Using the unnamed code and HSE06, I worked out the change in volume per atom, distance to the site's neighbours and substitution energy of 21 point defects in crystals that contain indium. The results are gathered in the table.

| crystal | crystal structure | defect | change in volume (%) | mean distance to neighbours (Å) | substitution energy (eV) |
|---|---|---|---|---|---|
| In2O3 | R-3c | Cu-doped, cell of 30 atoms | −2.186 | 2.05 | 4.0 |
| In2S3 | R-3c | Ag-doped, cell of 40 atoms | −0.369 | 2.60 | 3.3 |
| InCuO2 | R-3m | S-doped, cell of 28 atoms | 3.801 | 2.03 | 2.2 |
| InCuSiSe4 | I-4 | B-doped, cell of 35 atoms | −1.552 | 2.06 | 2.2 |
| InN | wurtzite | As-doped, cell of 48 atoms | −0.424 | 1.85 | 2.1 |
| Ti2InN | P6_3/mmc | B-doped, cell of 32 atoms | 1.995 | 2.14 | 1.9 |
| Zr3InN2 | P6_3/mmc | S-doped, cell of 36 atoms | 2.171 | 2.47 | 1.3 |
| Zr2InN | P6_3/mmc | C-doped, cell of 32 atoms | 0.619 | 2.27 | 1.1 |
| MgIn7 | Fm-3m | Al-doped, cell of 32 atoms | −0.150 | 3.29 | 0.8 |
| In2Pt | antifluorite | Hg-doped, cell of 24 atoms | 0.104 | 2.82 | 0.7 |
| In3Au4Sn3 | P3m1 | Ag-doped, cell of 30 atoms | 0.203 | 2.88 | 0.6 |
| La2GaIn | P4/mmm | Zn-doped, cell of 32 atoms | 0.149 | 3.30 | 0.5 |
| GaInTe2 | I4/mcm | Pb-doped, cell of 32 atoms | −0.676 | 3.54 | 0.4 |
| InTe | rock salt | Al-doped, cell of 32 atoms | −0.779 | 2.91 | 0.2 |
| InCuTe2 | I-42d | Ga-doped, cell of 32 atoms | −1.198 | 2.67 | 0.1 |
| InNi3Sn2 | P6/mmm | Ga-doped, cell of 36 atoms | −0.831 | 2.56 | 0.0 |
| InAs | wurtzite | Ga-doped, cell of 36 atoms | −1.163 | 2.50 | −0.1 |
| InPd3 | I4/mmm | Sn-doped, cell of 32 atoms | −0.064 | 2.83 | −0.2 |
| Ti2In5 | P4/mbm | Zr-doped, cell of 28 atoms | 1.347 | 3.05 | −0.4 |
| In2Ag | I4/mcm | Au-doped, cell of 24 atoms | −0.251 | 2.94 | −0.4 |
| In | I4/mmm | Li-doped, cell of 32 atoms | −1.252 | 3.28 | −0.5 |

I see a general tendency for the distance to the site's neighbours to be smaller when the substitution energy is higher. It is a tendency, not a law. Al-doped MgIn7 and Ga-doped InAs break the pattern. With 0.8 eV, Al-doped MgIn7 has the higher substitution energy (against −0.1 eV for Ga-doped InAs), while its distance to the site's neighbours of 3.29 Å is larger than the 2.50 Å of Ga-doped InAs. Of all the crystals in the table, Cu-doped In2O3 has the highest substitution energy, 4.0 eV. The lowest substitution energy, −0.5 eV, belongs to Li-doped In. I treat the defects as neutral and quote their energies for atoms exchanged with the pure elements.